For 9 point defects in crystals that contain silicon, the defect formation energy and density of states near the Fermi level were calculated with PBEsol, using VASP, and are collected in the table.

| crystal | crystal structure | defect | defect formation energy (eV) | DOS within 0.4 eV of the Fermi level (states/eV per atom) |
|---|---|---|---|---|
| TaSiAs | P4/nmm | As interstitial, cell of 25 atoms | 6.6 | 0.34 |
| Ta6AlSiC4 | P-6m2 | Ta vacancy (site 2 of 3), cell of 47 atoms | 3.6 | 0.33 |
| ZrTi3Si8 | Cm | Ti vacancy (site 1 of 2), cell of 23 atoms | 3.6 | 0.31 |
| Si3Ge2Sn | P3m1 | Sn vacancy, cell of 23 atoms | 1.6 | 0.27 |
| CoNi3Si8 | Pmmm | Si vacancy (next to 2 Co, 2 Ni and 6 Si), cell of 23 atoms | 2.0 | 0.27 |
| WSi2 | I4/mmm | B interstitial, cell of 28 atoms | 3.4 | 0.22 |
| Si3Ge2Sn3C4 | Cm | Ge-on-Sn antisite (next to 4 C), cell of 36 atoms | 0.6 | 0.19 |
| Si2GeC | P1 | C vacancy (site 2 of 3), cell of 35 atoms | 1.5 | 0.15 |
| Si7C | Cm | Si-on-C antisite, −0.75% biaxial strain in the (001) plane, cell of 32 atoms | −1.0 | 0.08 |

The defect formation energy is highest for the As interstitial in TaSiAs and lowest for the Si-on-C antisite in Si7C, with values of 6.6 eV and −1.0 eV respectively. Crystals with a higher defect formation energy mostly have a higher density of states near the Fermi level as well. An exception is seen for the B interstitial in WSi2 and the Sn vacancy in Si3Ge2Sn: the B interstitial in WSi2 has the higher defect formation energy of the two (3.4 eV against 1.6 eV), yet its density of states near the Fermi level is lower (0.22 states/eV per atom against 0.27 states/eV per atom). Among the listed crystals, 4 contain carbon. Their mean defect formation energy is 1.2 eV, compared with 3.4 eV for the rest.

The defects are neutral, and their energies are given for atoms exchanged with the pure elements.